Point defects in crystals that contain silicon and their maximum gap near the Fermi level and maximum atomic spin moment

Here we compare 12 point defects in crystals that contain silicon. For each, the table gives the maximum gap near the Fermi level and maximum atomic spin moment. These were calculated with HSE06@PBE, using GPAW. Structure relaxation was done separately, with PBEsol.

| crystal | crystal structure | defect | max. gap near the Fermi level (eV) | max. spin moment of an atom (μB) |
|---|---|---|---|---|
| Si3GeO8 | C2 | B-doped, cell of 24 atoms | 5.44 | 0.18 |
| SiC | wurtzite | H interstitial, cell of 49 atoms | 1.46 | 0.17 |
| HfSiO4 | F-43m | Hf vacancy, cell of 23 atoms | 3.06 | 0.48 |
| MgSiN2 | I-42d | Si vacancy, cell of 31 atoms | 1.79 | 0.28 |
| Si3Ge3N8 | R-3m | 3.12% C | 2.09 | 0.16 |
| SiO2 | P4_32_12 | Sb-doped, cell of 24 atoms | 3.25 | 0.19 |
| SnSiO4 | C222_1 | Bi-doped, cell of 24 atoms | 2.04 | 0.17 |
| MgSiO3 | C2/m | 25% Sb | 1.48 | 0.23 |
| SiGeO4 | I-4 | Sb-doped, cell of 30 atoms | 2.54 | 0.21 |
| Si3N4 | P6_3/m | far pair of C dopants, cell of 28 atoms | 2.95 | 0.23 |
| Si2N2O | Cmc2_1 | Cl-doped, cell of 30 atoms | 4.41 | 0.17 |
| Si2SnO6 | C2 | Sb-doped, cell of 36 atoms | 2.32 | 0.20 |

Of all crystals in the table, the Hf vacancy in HfSiO4 has the largest maximum atomic spin moment, at 0.48 μB. The smallest maximum atomic spin moment belongs to Si3Ge3N8 with 3.12% C, at 0.16 μB. For these crystals, the maximum atomic spin moment and the maximum gap near the Fermi level appear unrelated.